### Gallium vacancies: calculated outward shift of the neighbours, maximum shift of a host atom and maximum gap near the Fermi level

The table below lists the outward shift of the neighbours, maximum shift of a host atom and maximum gap near the Fermi level of 8 gallium vacancies, calculated at the PBE+D3(BJ) level with GPAW 26.7.0.

```
crystal,crystal structure,defect,mean outward shift of neighbours (Å),max. shift of a host atom (Å),max. gap near the Fermi level (eV)
GaInSeS,P3m1,"Ga vacancy (next to 1 Ga and 3 S), cell of 31 atoms",0.05,0.657,0.442
GaTe,C2/m,"Ga vacancy (site 1 of 3), cell of 35 atoms",-0.46,0.825,0.219
Ga3InSe4,P3m1,"Ga vacancy (site 1 of 3), −1% biaxial strain in the (0001) plane, cell of 31 atoms",-0.47,0.836,0.536
GaInTeSe,P3m1,"Ga vacancy (next to 1 Ga and 3 Se), cell of 31 atoms",-0.47,1.418,0.332
GaInTe2,P-6m2,"Ga vacancy, cell of 31 atoms",-0.52,1.251,0.263
GaSe,P-6m2,"Ga vacancy (site 1 of 2), −0.75% biaxial strain in the (0001) plane, cell of 31 atoms",-0.61,1.185,0.345
Ga2SeS,P-3m1,"Ga vacancy (site 4 of 4), cell of 47 atoms",-0.65,1.188,0.346
Ga2TeSe,R3m,"Ga vacancy (next to 1 Ga and 3 Te), cell of 27 atoms",-0.67,1.460,0.453
```

Among the crystals in the table, the Ga vacancy in Ga2TeSe has the largest maximum shift of a host atom (1.460 Å), whereas the Ga vacancy in GaInSeS has the smallest (0.657 Å). Across the table, the outward shift of the neighbours generally runs opposite to the maximum shift of a host atom: where the maximum shift of a host atom is larger, the outward shift of the neighbours is usually smaller. For the Ga vacancy in GaInTeSe and the Ga vacancy in GaSe the tendency does not hold. With 1.418 Å, the maximum shift of a host atom of the Ga vacancy in GaInTeSe is larger than the 1.185 Å of the Ga vacancy in GaSe, yet its outward shift of the neighbours, -0.47 Å, is larger than -0.61 Å. For the 4 crystals that contain tellurium, the mean maximum shift of a host atom amounts to 1.238 Å, whereas the other crystals have a mean of 0.967 Å.